The table lists the gap between filled and empty levels and substitution energy of 8 point defects in crystals that contain phosphorus, calculated with HSE06 in the unnamed code.

| crystal | crystal structure | defect | gap between filled and empty levels (eV) | substitution energy (eV) |
|---|---|---|---|---|
| Zn2PN3 | Cmc2_1 | Se-doped, cell of 36 atoms | 1.132 | 4.043 |
| BaCuSi2P3 | P2_1/m | Pb-doped, cell of 28 atoms | 1.081 | 1.753 |
| YP5 | P2_1/m | Sr-doped, cell of 36 atoms | 0.000 | 1.824 |
| CuPN2 | I-42d | Se-doped, cell of 40 atoms | 1.183 | 4.345 |
| Na3InP2O8 | C2/m | N-doped, cell of 42 atoms | 2.803 | 5.100 |
| Hg2SiGeP4 | I-4 | C-doped, cell of 40 atoms | 0.000 | 3.067 |
| In3AgP2Te2 | P-4m2 | S-doped, cell of 32 atoms | 0.000 | 0.339 |
| Ba2MgP2 | Ibam | S-doped, cell of 30 atoms | 0.000 | -0.796 |

Across the table, gap between filled and empty levels and substitution energy largely rise together. Pb-doped BaCuSi2P3 and C-doped Hg2SiGeP4 do not follow this: Pb-doped BaCuSi2P3 has the larger gap between filled and empty levels (1.081 eV against 0.000 eV), but its substitution energy is lower (1.753 eV against 3.067 eV). Neutral defects only. The reference for exchanged atoms is the pure elements.